### Minimum direct gap and effective hole mass computed for a set of crystals that contain bromine

Below are the minimum direct gap and effective hole mass of 10 crystals that contain bromine. They were calculated with SIESTA, using PBE+D3. The column for mean atomic mass was derived from the chemical formula, not calculated.

```
crystal       structure  minimum direct gap (eV)  mean atomic mass (u)  hole mass (mₑ)
BaBrF            P4/nmm                    5.210                  78.7           1.127
NaBr          rock salt                    4.302                  51.4           1.003
RbBr          rock salt                    4.288                  82.7           1.504
NaAgBrCl            R3m                    2.560                  61.6           1.219
Cs2BaSnBr5Cl       Amm2                    1.901                  95.7           0.306
Ag2BrF           P4/nmm                    1.774                  78.7           0.885
Cs2CdSnBr5Cl       Amm2                    1.667                  93.2           0.236
AuBr           P4_2/ncm                    1.454                 138.4           0.745
Mg4CBr4          I4/mmm                    1.030                  47.6           0.404
Cs2SnPbBr5Cl       Amm2                    0.918                 102.7           0.097
```

As a tendency, the effective hole mass was larger for crystals with a larger minimum direct gap. One exception was BaBrF: its minimum direct gap was larger than that of RbBr (5.210 eV against 4.288 eV), yet its effective hole mass was smaller (1.127 mₑ against 1.504 mₑ). The mean effective hole mass was 0.213 mₑ for the 3 crystals that contain tin, and 0.984 mₑ for the rest. The calculated effective hole mass was largest for RbBr (1.504 mₑ) and smallest for Cs2SnPbBr5Cl (0.097 mₑ).

Whether each of these crystals can actually be made was not shown by the calculations. Some of them exist only on paper.